The following 12 films with (110) faces are shown with density of states near the Fermi level and work function. The calculations used PBE+rVV10L and were run in VASP 6.6.1. The geometries come from an earlier relaxation with PBEsol.

```
crystal	crystal structure	film	DOS within 0.2 eV of the Fermi level (states/eV per atom)	work function (eV)
Au(110)	bcc	11.5 Å	0.3	5.22
CoNiSi4(110)	C2/m	10.8 Å	0.4	5.06
AlPt(110)	–	13 Å, Al at the surface	0.4	4.83
MnAl2Pt3(110)	–	13 Å, Mn at the surface	0.5	4.75
Al2Pt3Ge(110)	–	13 Å, Ge at the surface	0.4	4.58
Ta2CoRu(110)	P4/mmm	8.5 Å	0.9	4.53
WMo(110)	Cmme	7.7 Å	0.9	4.42
ScTaGa2As2(110)	F222	6.6 Å	0.4	4.21
TiIn(110)	P4/mmm	10.5 Å	1.0	4.18
MgNi2Sn(110)	Heusler	8.6 Å	0.6	4.16
ZrC(110)	–	8 Å, Zr at the surface	0.5	3.61
LuAlNiRe(110)	F-43m	8.9 Å	1.0	3.30
```

Most pairs of crystals follow one pattern. The one with the larger work function has the lower density of states near the Fermi level. An exception is MnAl2Pt3(110). It has a larger work function than ScTaGa2As2(110) (4.75 eV and 4.21 eV), yet a higher density of states near the Fermi level (0.5 states/eV per atom and 0.4 states/eV per atom). The work function is largest for Au(110) (5.22 eV) and smallest for LuAlNiRe(110) (3.30 eV).